### Crystals that contain barium: band gaps

For 6 crystals that contain barium, the table reports the band gaps, computed at the revPBE level in Elk 10.4.9. Before the present calculations, each structure was relaxed with PBEsol. Mean atomic masses are included for reference. They follow from the formula of each crystal.

| crystal | mean atomic mass (u) | band gap (eV) |
|---|---|---|
| BaTe (rock salt) | 132.5 | 1.6 |
| BaSi2 (P-3m1) | 64.5 | 0.0 |
| BaMgS2 (R-3m) | 56.4 | 2.1 |
| Ba2TiSnO6 (P4/mmm) | 53.7 | 1.9 |
| BaTiO3 (R3m) | 46.6 | 2.4 |
| BaSrTi2O6 (Pm) | 41.7 | 2.1 |

- As a tendency, the mean atomic mass is lower for crystals whose band gap is larger.
- The tendency does not hold for BaTe and BaSi2. Although the band gap of BaTe is larger (1.6 eV compared with 0.0 eV), its mean atomic mass, 132.5 u, is higher than that of BaSi2, 64.5 u.
- Averaged over the 3 crystals that contain oxygen, the band gap is 2.1 eV, while the remaining crystals average 1.2 eV.

Band gaps calculated with revPBE are usually smaller than measured ones.